We calculated the volume per atom, band gap on the k-point mesh and net spin moment per atom of 9 crystals of space group Cmce with PBE+U in VASP, and the results are listed below. Zero stands for any gap under 0.1 eV.

| crystal | volume per atom (Å³) | gap on the k-point mesh (eV) | net moment per atom (μB) |
|---|---|---|---|
| KSrCoO3 | 16.34 | 1.75 | 0.00 |
| Eu2Ge4Sn3 | 25.86 | 0.00 | 1.58 |
| Mn2Co3O8 | 10.35 | 0.00 | 0.54 |
| FeNi2As2O8 | 11.19 | 1.91 | 0.00 |
| Y2NiO4 | 12.42 | 3.22 | 0.00 |
| V2Zn2CrO8 | 11.56 | 0.00 | 0.31 |
| Y2MnO4 | 13.79 | 1.66 | 0.00 |
| Ba2Eu2As2O | 30.95 | 0.82 | 2.00 |
| Cr2Fe2NiO8 | 11.20 | 1.04 | 0.61 |

As a rule of thumb, the band gap on the k-point mesh tends to be smaller where the net spin moment per atom is larger. There are exceptions. Ba2Eu2As2O goes against this: its net spin moment per atom is larger than that of Mn2Co3O8 (2.00 μB against 0.54 μB), yet its band gap on the k-point mesh is larger (0.82 eV against 0.00 eV).